# Maximum gap near the Fermi level and change in volume per atom for a set of point defects in crystals that contain zirconium

Calculations with rVV10 in the unnamed code supply the maximum gap near the Fermi level and change in volume per atom of 9 point defects in crystals that contain zirconium, and these values make up the table below.

```
crystal     crystal structure                                                            defect  max. gap near the Fermi level (eV)  change in volume (%)
ZrS2                CdI2 type                                        Mo-doped, cell of 27 atoms                                 0.2                -2.129
Zr2Hf3SeS9                 Cm                                        As-doped, cell of 30 atoms                                 0.3                -0.240
ZrSnS4                  P-3m1                                        Ti-doped, cell of 24 atoms                                 0.5                -1.796
ZrHfTiS6                 P3m1                                        Se-doped, cell of 36 atoms                                 0.5                 0.739
ZrS3                   P2_1/m  N-doped, +2% biaxial strain in the (001) plane, cell of 32 atoms                                 0.6                -0.570
ZrSeS                      Cm                                        In-doped, cell of 36 atoms                                 0.6                -0.009
ZrHf2Se4S2                 Cm                                        Br-doped, cell of 27 atoms                                 0.7                 0.680
ZrI2Cl2                  P2/c                                        Br-doped, cell of 30 atoms                                 2.0                 0.702
ZrHfO4                  P-4m2                                                             25% Y                                 4.1                 2.166
```

Of the crystals in the table, ZrHfO4 with 25% Y has the largest change in volume per atom, at 2.166 %, and Mo-doped ZrS2 the smallest, at -2.129 %. On the whole, crystals with a larger maximum gap near the Fermi level also have a larger change in volume per atom. Consider, as a counterexample, N-doped ZrS3 and Se-doped ZrHfTiS6. The maximum gap near the Fermi level is 0.6 eV for N-doped ZrS3 and 0.5 eV for Se-doped ZrHfTiS6, whereas the change in volume per atom is -0.570 % and 0.739 %, so the change in volume per atom of N-doped ZrS3 is smaller despite its larger maximum gap near the Fermi level.